## Table of density and volume per atom for crystals of two elements

For 12 crystals of two elements, we calculated the density and volume per atom with r2SCAN+rVV10 in VASP, and the results are collected below. The mean atomic mass depends only on the formula, so it is not an outcome of the calculations.

```
crystal    structure  mean atomic mass (u)  density (g/cm³)  volume per atom (Å³)
PtSe     zinc blende                137.03             10.2                 22.25
SnSe2       P6_3/mmc                 92.22              6.2                 24.74
PtS2       CdI2 type                 86.40              7.7                 18.68
MoS2             R3m                 53.36              4.9                 18.04
ZrC        rock salt                 51.62              6.6                 13.02
MoSi2         I4/mmm                 50.71              6.3                 13.35
BeSe     zinc blende                 43.99              4.3                 17.14
TiAl       CsCl type                 37.42              3.9                 15.88
NiO        rock salt                 37.35              6.8                  9.10
TiAl3         I4/mmm                 32.20              3.4                 15.57
YB6            Pm-3m                 21.97              3.7                  9.74
BP         NiAs type                 20.89              3.4                 10.27
```

TiAl and NiO have almost the same mean atomic mass (37.42 u and 37.35 u), but their density differs clearly: 3.9 g/cm³ against 6.8 g/cm³. Broadly speaking, crystals whose mean atomic mass is higher mostly have a higher density too.

One exception is MoS2 against NiO: MoS2 has the higher mean atomic mass (53.36 u against 37.35 u), yet its density is lower, at 4.9 g/cm³ compared with 6.8 g/cm³. Why is MoS2 less dense than NiO when its atoms are heavier? Its volume per atom is 18.04 Å³, against 9.10 Å³ for NiO, and that is what decides it.